For this table I ran GPAW 26.7.0 with r2SCAN on 15 films that contain tin and took their electron affinity and band gap from the output.

```
crystal            crystal structure              film  electron affinity (eV)  band gap (eV)
Rb2SnCl6(111)                  Fm-3m             5.8 Å                    3.78          3.463
Cs2SnCl6(110)                  Fm-3m            14.6 Å                    4.31          3.176
HfSnO4(110)                   I4_1md             7.3 Å                    5.11          2.939
SnC(110)                 zinc blende   5.4 Å, H-capped                    2.23          2.590
SnSiO4(010)                     Cmmm            12.9 Å                    5.31          2.248
Rb2SnBr6(111)                  Fm-3m             6.1 Å                    4.51          2.187
MgSnAs2(110)                   I-42d             4.3 Å                    4.11          1.564
SnSe(001)                  rock salt             6.0 Å                    3.20          1.197
SnO2(001)                       Pbcn            13.1 Å                    6.43          1.115
Si3Sn(100)                      C2/m  13.2 Å, H-capped                    3.68          1.096
GeSn(10-10)                 wurtzite   7.5 Å, H-capped                    3.58          1.058
SnPb2Te2Se(11-20)              P-3m1             8.9 Å                    3.72          0.941
Ge3Sn(10-10)                   P-3m1   7.2 Å, H-capped                    3.69          0.843
Si4GeSn(010)                    Imm2  18.0 Å, H-capped                    3.61          0.592
Cu2SnS3(010)                      Cc            17.5 Å                    4.78          0.228
```

The spread in band gap is set by Rb2SnCl6(111), at 3.463 eV, and Cu2SnS3(010), at 0.228 eV. I can't find any clear relation between electron affinity and band gap in this table. Take Rb2SnCl6(111) and SnPb2Te2Se(11-20): the electron affinity hardly differs (3.78 eV against 3.72 eV), while the band gap goes from 3.463 eV to 0.941 eV.